Calculated mean nearest-neighbour distance, basal-plane product of resistivity and mean free path and basal-plane Drude plasma energy of crystals of three elements

The table lists the mean nearest-neighbour distance, basal-plane product of resistivity and mean free path and basal-plane Drude plasma energy of 6 crystals of three elements, calculated with PBEsol in VASP. The calculations do not produce the mean atomic mass. It comes directly from the chemical formula.

| crystal | structure | mean atomic mass (u) | mean nearest-neighbour distance (Å) | basal-plane product of resistivity and mean free path (×10⁻¹⁶ Ω m²) | basal-plane Drude plasma energy (eV) |
|---|---|---|---|---|---|
| ScVN2 | R-3m | 31 | 2.10 | 9.7 | 4.53 |
| ZnCu3Pd2 | P-3m1 | 78 | 2.54 | 8.2 | 7.14 |
| Al4CuRh | I422 | 46 | 2.54 | 9.0 | 6.73 |
| Al2Cu2Ag | R-3m | 58 | 2.59 | 10.8 | 6.51 |
| Sc2GeS | R-3m | 49 | 2.64 | 22.4 | 3.22 |
| RhIr2Mo | P3m1 | 146 | 2.68 | 5.9 | 7.15 |

Crystals with a higher mean atomic mass mostly have a larger mean nearest-neighbour distance as well. ZnCu3Pd2 departs from this tendency: its mean atomic mass is higher than that of Sc2GeS (78 u against 49 u), yet its mean nearest-neighbour distance is smaller (2.54 Å against 2.64 Å). ScVN2 marks the lower end of the mean nearest-neighbour distance values with 2.10 Å, and RhIr2Mo the upper end with 2.68 Å.